**Crystals of space group P-3m1: density, formation energy and mean nearest-neighbour distance**

The values below are calculated with HSE06 in the unnamed plane-wave code and cover the density, formation energy and mean nearest-neighbour distance of 9 crystals of space group P-3m1. Only the mean atomic mass derives from the formula itself, not from the calculations.

| crystal | density (g/cm³) | formation energy (eV/atom) | mean atomic mass (u) | mean nearest-neighbour distance (Å) |
|---|---|---|---|---|
| Ti3C2 | 4.68 | -0.892 | 33.5 | 2.0844 |
| Mg2TaO3 | 7.96 | -2.314 | 46.3 | 2.0922 |
| Sr2MgS3 | 3.43 | -2.017 | 49.3 | 2.8449 |
| Sc3Sb2S | 5.06 | -1.387 | 68.4 | 2.7898 |
| Gd2O3 | 8.47 | -3.506 | 72.5 | 2.3122 |
| SrPbO2 | 7.89 | -1.693 | 81.7 | 2.5676 |
| Y3Sb2S | 5.65 | -1.638 | 90.4 | 2.9570 |
| La2Se3 | 5.65 | -2.213 | 102.9 | 2.9964 |
| La3Sb2S | 6.09 | -1.773 | 115.4 | 3.1292 |

The largest mean nearest-neighbour distance belongs to La3Sb2S, with 3.1292 Å. At the other end, the mean nearest-neighbour distance of Ti3C2 is smallest, with 2.0844 Å. A larger mean nearest-neighbour distance largely goes together with a higher mean atomic mass, though not for every pair of crystals. Compared with Gd2O3, Sr2MgS3 has a larger mean nearest-neighbour distance (2.8449 Å against 2.3122 Å) but a lower mean atomic mass (49.3 u against 72.5 u), contrary to the trend. Moving one element down its group gives the series Sc3Sb2S 2.7898 Å, Y3Sb2S 2.9570 Å, La3Sb2S 3.1292 Å, and the mean nearest-neighbour distance grows at each step.